For 13 crystals of two elements, the minimum direct gap, effective electron mass and volume per atom listed here were calculated with HSE06, using VASP.

| crystal | structure | minimum direct gap (eV) | electron mass (mₑ) | volume per atom (Å³) |
|---|---|---|---|---|
| GeO2 | P3_121 | 5.631 | 0.4 | 14.07 |
| Ta2O5 | C2/m | 4.890 | 0.7 | 18.05 |
| GeTe | R3m | 1.011 | 0.2 | 27.41 |
| CaSe | CsCl type | 1.573 | 0.4 | 24.05 |
| Na2Se | Pn-3m | 2.278 | 0.3 | 40.80 |
| ZrO2 | P4_2/nmc | 5.832 | 0.8 | 11.17 |
| GeSe2 | P4_12_12 | 2.500 | 0.6 | 28.31 |
| In2O3 | R-3c | 2.797 | 0.2 | 12.74 |
| BeO | P4_2/mnm | 9.245 | 0.6 | 7.09 |
| SiO2 | P3_221 | 8.033 | 0.5 | 13.11 |
| Ag2Se | Pn-3m | 2.419 | 0.3 | 30.85 |
| InP | wurtzite | 1.474 | 0.1 | 25.65 |
| La2O3 | P-3m1 | 5.433 | 1.0 | 16.31 |

Of the crystals listed, La2O3 has the largest effective electron mass, 1.0 mₑ, and InP the smallest, 0.1 mₑ. In general, a larger effective electron mass goes together with a larger minimum direct gap, though not in every case. An exception appears with CaSe and In2O3. Although CaSe has the larger effective electron mass (0.4 mₑ against 0.2 mₑ), its minimum direct gap of 1.573 eV is smaller than the 2.797 eV of In2O3.